Table of band gap and ionisation energy: films that contain titanium

The table lists band gap and ionisation energy for 13 films that contain titanium. All values were calculated with HSE03 in VASP. All crystals were relaxed with PBEsol first.

```
crystal          crystal structure                    film  band gap (eV)  ionisation energy (eV)
TiRhAs(110)                      –  8 Å, As at the surface            0.4                    4.29
Ti2Rh2SbAs(110)                  –  8 Å, Sb at the surface            0.3                    4.33
TiAg4S4(100)                 I-42m                  11.8 Å            1.5                    6.07
MgTi2SnO6(0001)                  –  9 Å, Sn at the surface            3.8                    6.36
TiSnS4(110)                   Imma                   5.0 Å            1.4                    6.43
MgTi2GeO6(0001)                  –  9 Å, Ge at the surface            3.3                    6.69
TiS2(110)                    I-42d                   9.5 Å            1.9                    6.91
TiO2(001)                 I4_1/amd                  21.5 Å            2.6                    6.96
ZrTiO4(100)                  I-4m2                   5.8 Å            3.9                    7.50
HfTiO4(110)                 Pmc2_1                  10.7 Å            4.4                    8.30
TiTl2F6(11-20)               P-3m1                  11.8 Å            4.7                    8.31
TiSiO4(100)                   Cmmm                  15.6 Å            2.2                    8.46
TiSnO4(100)                  I-4m2                   3.8 Å            4.2                    8.65
```

- The table shows a tendency: a higher ionisation energy goes mostly with a larger band gap.
- Against the trend, TiS2(110) has a higher ionisation energy than MgTi2SnO6(0001), 6.91 eV against 6.36 eV, and a band gap that is smaller, 1.9 eV against 3.8 eV.
- The same break shows for TiSiO4(100) against ZrTiO4(100). With the higher ionisation energy, 8.46 eV against 7.50 eV, TiSiO4(100) still has a band gap that is smaller, 2.2 eV against 3.9 eV.